## Longitudinal speed of sound, density, lattice parameter a and Poisson's ratio of crystals with the rock-salt structure that contain germanium

This memo covers 6 crystals with the rock-salt structure that contain germanium. For each one the table gives the longitudinal speed of sound, density, lattice parameter a and Poisson's ratio, calculated with r2SCAN in GPAW.

```
crystal  longitudinal speed of sound (km/s)  density (g/cm³)  a (Å)  Poisson's ratio
TaGe                                    4.7           11.755   5.23            0.305
GeC                                     7.2            6.846   4.35            0.225
GeSn                                    3.8            6.760   5.73            0.331
GeTe                                    4.3            6.287   5.96            0.163
SiGe                                    5.4            4.735   5.21            0.332
GeS                                     5.6            4.459   5.38            0.194
```

Crystals with a higher longitudinal speed of sound tend to have a smaller lattice parameter a, though not in every case. One exception is GeTe: its longitudinal speed of sound is higher than that of GeSn (4.3 km/s against 3.8 km/s), yet its lattice parameter a is larger (5.96 Å against 5.73 Å). The longitudinal speed of sound ranges from 3.8 km/s for GeSn to 7.2 km/s for GeC.